Elastic constant C11, Young's modulus, density and minimum optical phonon frequency of crystals that contain aluminium from calculation

We calculated the elastic constant C11, Young's modulus, density and minimum optical phonon frequency of 13 crystals that contain aluminium with PBE as implemented in GPAW 26.7.0, and the table that follows reports the values obtained.

```
crystal            C11 (GPa)  Young's modulus (GPa)  density (g/cm³)  min. optical phonon at Γ (cm⁻¹)
TaMnAlCo (F-43m)         374                  311.9           10.151                            200.3
Al2SbAs (P3m1)           103                   81.5            3.893                             56.3
BaAlGa (P-6m2)            78                   59.8            4.245                             81.5
AlCuO2 (R-3m)            283                  202.8            4.916                            147.7
Al3SbAsP (P3m1)          118                   92.8            3.462                             55.2
AlN (wurtzite)           372                  296.6            3.175                            235.0
Al2CoPt (Heusler)        239                  200.1            9.554                            161.4
Li2LaAl (Heusler)         71                   62.3            3.486                            154.4
Al4SbAsP2 (P-42m)        105                   99.2            3.216                             87.3
Al3Sb2As (P3m1)          100                   79.1            3.972                             47.5
AlInP2 (P-4m2)           131                   97.5            3.614                            101.5
TaNbAl2Fe4 (R-3m)        396                  333.9            8.824                            139.3
Al2SbP (P3m1)            111                   87.9            3.407                             69.0
```

As a rule, though not without exceptions, the crystals with a higher Young's modulus are also those with a higher elastic constant C11. Not all crystals follow the trend, as Al4SbAsP2 and Al3SbAsP show. The Young's modulus is higher for Al4SbAsP2 (99.2 GPa versus 92.8 GPa), but the elastic constant C11 of Al4SbAsP2, 105 GPa, is lower than that of Al3SbAsP, 118 GPa. The mean Young's modulus amounts to 88.1 GPa among the 5 crystals that contain antimony and to 195.6 GPa among the remaining ones.